This section reports the change in volume per atom, distance to the site's neighbours and gap between filled and empty levels of 6 point defects in crystals that contain sulfur. The values were computed at the SCAN+rVV10 level using VASP.

| crystal | crystal structure | defect | change in volume (%) | mean distance to neighbours (Å) | gap between filled and empty levels (eV) |
|---|---|---|---|---|---|
| TiS2 | I4_1/amd | Sb-doped, cell of 24 atoms | 3.2 | 2.56 | 0.000 |
| Cu2ZnSnS4 | I-42m | Lu-doped, cell of 32 atoms | 0.7 | 2.51 | 0.000 |
| AlAgS2 | P3m1 | 25% Se | 4.0 | 2.48 | 1.705 |
| TiS3 | P2_1/m | Te-doped, cell of 32 atoms | 2.7 | 2.38 | 0.519 |
| ScZrAgS4 | Imma | O-doped, cell of 28 atoms | −2.5 | 2.25 | 0.799 |
| GaS | P6_3/mmc | 25% C | −5.9 | 2.20 | 0.000 |

Where the distance to the site's neighbours is larger, the change in volume per atom is mostly larger too. The tendency does not hold for Sb-doped TiS2 and AlAgS2 with 25% Se: Sb-doped TiS2 has the larger distance to the site's neighbours, 2.56 Å against 2.48 Å, but a smaller change in volume per atom, 3.2 % against 4.0 %. The distance to the site's neighbours ranges from 2.20 Å for GaS with 25% C to 2.56 Å for Sb-doped TiS2.